This table summarises the formation energy and maximum zone-centre phonon frequency without LO shift of 13 crystals of space group Pmmm. Each value comes from a MACE-MPA-0 calculation run in MACE.

| crystal | formation energy (eV/atom) | max. phonon at Γ, no LO shift (cm⁻¹) |
|---|---|---|
| Zn3Cd3Te5S | -0.260 | 198 |
| Co3Pd3Mo2 | 0.127 | 223 |
| TaGaNi3Cu3 | -0.096 | 226 |
| MnFeCo5Pt | -0.041 | 252 |
| Ti3TaSi2Ge2 | -0.398 | 330 |
| SiGeSn2S8 | -0.116 | 348 |
| Hf2TiVSi4 | -0.401 | 362 |
| MgZnSn2O4 | -1.362 | 460 |
| Ba2LaAu3O7 | -1.629 | 597 |
| HfNb3O8 | -2.833 | 627 |
| NbAlB4 | -0.368 | 802 |
| HfTiSiSnO8 | -2.716 | 855 |
| KMgHBr2 | -1.264 | 1163 |

On the whole, the maximum zone-centre phonon frequency without LO shift tends to fall as the formation energy rises. Compare MnFeCo5Pt with Zn3Cd3Te5S: the former has the higher formation energy, at -0.041 eV/atom against -0.260 eV/atom, but its maximum zone-centre phonon frequency without LO shift of 252 cm⁻¹ is higher than the 198 cm⁻¹ of Zn3Cd3Te5S. At 1163 cm⁻¹, the maximum zone-centre phonon frequency without LO shift of KMgHBr2 is the highest in the set. At the other end, Zn3Cd3Te5S has a maximum zone-centre phonon frequency without LO shift of 198 cm⁻¹.